Tabulated maximum atomic spin moment, substitution energy and gap between filled and empty levels for point defects in crystals that contain oxygen

For 6 point defects in crystals that contain oxygen, the maximum atomic spin moment, substitution energy and gap between filled and empty levels were computed with VASP using r2SCAN. The values are collected in the table below.

```
crystal,crystal structure,defect,max. spin moment of an atom (μB),substitution energy (eV),gap between filled and empty levels (eV)
Al2SiO5,Pnma,"P-doped, cell of 32 atoms",0.383,8.8,1.02
Sr2Ti3O8,C2/m,"In-doped, cell of 26 atoms",0.419,7.1,0.90
GeO2,Pbcn,"In-doped, cell of 24 atoms",0.172,2.7,0.00
GaHO2,Pmn2_1,"Mg-doped, cell of 32 atoms",0.232,0.5,0.00
CdSnO3,R-3,"In-doped, cell of 40 atoms",0.092,-0.2,0.00
NiO,R-3m,"Ca-doped, cell of 28 atoms",1.569,-3.6,2.18
```

A larger maximum atomic spin moment generally goes along with a larger gap between filled and empty levels in this table. Counter to this trend, the maximum atomic spin moment of In-doped Sr2Ti3O8 (0.419 μB) is larger than that of P-doped Al2SiO5 (0.383 μB), and yet the gap between filled and empty levels of In-doped Sr2Ti3O8 (0.90 eV) is smaller than that of P-doped Al2SiO5 (1.02 eV).

All defects considered here are neutral. Their energies are given for atoms exchanged with the pure elements.